Films with (100) faces that contain silicon compared by mean nearest-neighbour distance, density of states near the Fermi level and surface energy

Values for mean nearest-neighbour distance, density of states near the Fermi level and surface energy of 11 films with (100) faces that contain silicon come from PBE calculations run in VASP.

| crystal | crystal structure | film | mean nearest-neighbour distance (Å) | DOS within 0.2 eV of the Fermi level (states/eV per atom) | surface energy (J/m²) |
|---|---|---|---|---|---|
| LaSi(100) | Cmcm | 9.2 Å | 2.757 | 0.894 | 1.2 |
| HfSiTe(100) | P4/nmm | 9.1 Å | 2.712 | 0.560 | 1.4 |
| TiSi(100) | Cmmm | 5.5 Å | 2.639 | 0.943 | 1.6 |
| TaWSi4(100) | Cmmm | 9.2 Å | 2.592 | 0.537 | 2.2 |
| Pt2Si(100) | I4/mmm | 7.9 Å | 2.454 | 0.550 | 1.5 |
| CeNi2SiGe(100) | I4mm | 8.2 Å | 2.411 | 1.787 | 1.5 |
| TiNiSi2(100) | Pmn2_1 | 9.5 Å | 2.406 | 0.488 | 1.3 |
| IrSi(100) | Pnma | 5.6 Å | 2.362 | 0.838 | 2.5 |
| CoNiRuSi6(100) | Imm2 | 3.8 Å | 2.317 | 0.498 | 1.4 |
| CoNi4Si10(100) | C2/m | 11.0 Å | 2.309 | 0.315 | 1.4 |
| CoNiSi4(100) | C2/m | 12.4 Å | 2.302 | 0.266 | 1.3 |

LaSi(100) tops the table in mean nearest-neighbour distance with 2.757 Å, while CoNiSi4(100) sits at the bottom with 2.302 Å. The density of states near the Fermi level and the mean nearest-neighbour distance tend to move together: higher density of states near the Fermi level, larger mean nearest-neighbour distance. Compare CeNi2SiGe(100) and HfSiTe(100): the density of states near the Fermi level of CeNi2SiGe(100) is higher (1.787 states/eV per atom against 0.560 states/eV per atom), while its mean nearest-neighbour distance is smaller (2.411 Å against 2.712 Å). TaWSi4(100) and IrSi(100) go against the trend too. The density of states near the Fermi level is higher for IrSi(100) (0.838 states/eV per atom against 0.537 states/eV per atom), but the mean nearest-neighbour distance of IrSi(100) is smaller (2.362 Å against 2.592 Å).